**Calculated elastic constant C33 and mean nearest-neighbour distance, crystals that contain barium**

The following table holds elastic constant C33 and mean nearest-neighbour distance of 12 crystals that contain barium, as computed with r2SCAN in the unnamed code. Mean atomic mass needs no calculation. The formula fixes it.

| crystal | structure | C33 (GPa) | mean atomic mass (u) | mean nearest-neighbour distance (Å) |
|---|---|---|---|---|
| BaBe3O4 | P-62c | 286.4 | 28.5 | 1.7292 |
| Ba3ZrTi2O9 | P-3m1 | 325.0 | 49.5 | 2.1662 |
| BaCaSn2O6 | P4/mmm | 312.7 | 51.1 | 2.1909 |
| Ba2ZrNbO6 | P4/mmm | 325.8 | 55.5 | 2.2316 |
| Ba2TiPbO6 | P4mm | 165.6 | 62.6 | 2.1448 |
| BaCu2S2 | I4/mmm | 121.1 | 65.7 | 2.5655 |
| Ba3Hf2SnO9 | P4/mmm | 325.0 | 68.8 | 2.2460 |
| BaSnO2 | P4mm | 35.0 | 72.0 | 2.3122 |
| BaCa3Sb2O | I4mm | 41.9 | 73.9 | 2.7757 |
| BaTaS3 | P6_3/mmc | 165.1 | 82.9 | 2.6785 |
| BaGa2 | P4/nmm | 32.4 | 92.3 | 2.9463 |
| Ba3N | P6_3/mcm | 50.5 | 106.5 | 2.7212 |

The mean atomic mass and the elastic constant C33 tend to move in opposite directions: a higher mean atomic mass usually comes with a lower elastic constant C33. Ba2ZrNbO6 and BaBe3O4 do not fit the tendency. With the higher mean atomic mass (55.5 u against 28.5 u), Ba2ZrNbO6 still has the higher elastic constant C33 (325.8 GPa against 286.4 GPa). Some of these crystals exist only on paper, and calculations like these do not show which of them can be made.